The table lists the volume per atom and density of 11 crystals of space group Im-3m that contain beryllium, calculated with PBE in VASP 6.6.1. The mean atomic mass is fixed by the formula and is not an output of the calculations.

```
crystal   volume per atom (Å³)  mean atomic mass (u)  density (g/cm³)
Lu3HfBe4                 17.39                    92            8.826
BeSe3                    19.24                    61            5.306
Be                       10.70                     9            1.399
BeS4                     16.67                    27            2.734
BeH4                      4.88                     3            0.888
LuBe4                    21.95                    42            3.193
Y4Be                     29.52                    73            4.102
Be6S                     14.35                    12            1.424
BeGe6F3                  30.71                    50            2.713
Be4Te                    17.20                    33            3.160
K4BeCl3                  30.24                    34            1.865
```

The extremes of volume per atom are BeGe6F3 with 30.71 Å³ and BeH4 with 4.88 Å³. There is a general tendency for the volume per atom to increase with the mean atomic mass. The tendency does not hold for Lu3HfBe4 and K4BeCl3. Although Lu3HfBe4 has the higher mean atomic mass of the two (92 u, 34 u), its volume per atom of 17.39 Å³ is smaller than the 30.24 Å³ of K4BeCl3.